## Calcium-doped crystals: maximum gap near the Fermi level, distance to the site's neighbours and change in volume per atom

Each row of the table belongs to one of 13 calcium-doped crystals and gives maximum gap near the Fermi level, distance to the site's neighbours and change in volume per atom, calculated with r2SCAN in the unnamed code.

| crystal | crystal structure | defect | max. gap near the Fermi level (eV) | mean distance to neighbours (Å) | change in volume (%) |
|---|---|---|---|---|---|
| ScN | rock salt | Ca-doped, cell of 54 atoms | 0.419 | 2.356 | 0.94 |
| YScInN3 | P3m1 | Ca-doped, cell of 36 atoms | 1.381 | 2.424 | -0.06 |
| BaO | NiAs type | Ca-doped, cell of 36 atoms | 2.920 | 2.544 | -1.76 |
| SrSiO3 | cubic perovskite | Ca-doped, cell of 40 atoms | 3.902 | 2.552 | -0.86 |
| ZnS | P6_3mc | Ca-doped, cell of 32 atoms | 2.652 | 2.601 | 3.07 |
| LaAlO3 | R-3c | Ca-doped, cell of 40 atoms | 4.444 | 2.689 | -0.69 |
| SnS | Pnma | Ca-doped, cell of 32 atoms | 1.195 | 2.797 | -1.03 |
| Na2PS3 | C2/m | Ca-doped, cell of 36 atoms | 2.674 | 2.849 | 0.96 |
| SrCl2 | fluorite | Ca-doped, cell of 48 atoms | 5.866 | 2.950 | -0.75 |
| GaSb | zinc blende | Ca-doped, cell of 32 atoms | 0.283 | 2.967 | 2.93 |
| ScTlS2 | P6_3/mmc | Ca-doped, cell of 32 atoms | 1.200 | 2.972 | -0.61 |
| PbTe | rock salt | Ca-doped, cell of 32 atoms | 1.113 | 3.231 | -0.21 |
| KMgP | Cmme | Ca-doped, −4.5% biaxial strain in the (110) plane, cell of 24 atoms | 2.104 | 3.431 | -0.51 |

With 3.431 Å, Ca-doped KMgP has the largest distance to the site's neighbours in the table, while Ca-doped ScN has the smallest, 2.356 Å. No clear link between the distance to the site's neighbours and the maximum gap near the Fermi level can be seen here. A mean distance to the site's neighbours of 2.584 Å belongs to the 3 crystals that contain scandium. For the remaining crystals it is 2.861 Å. A clear contrast appears between Ca-doped SrCl2 and Ca-doped ScTlS2: nearly equal in distance to the site's neighbours (2.950 Å, 2.972 Å), they differ in maximum gap near the Fermi level (5.866 eV, 1.200 eV).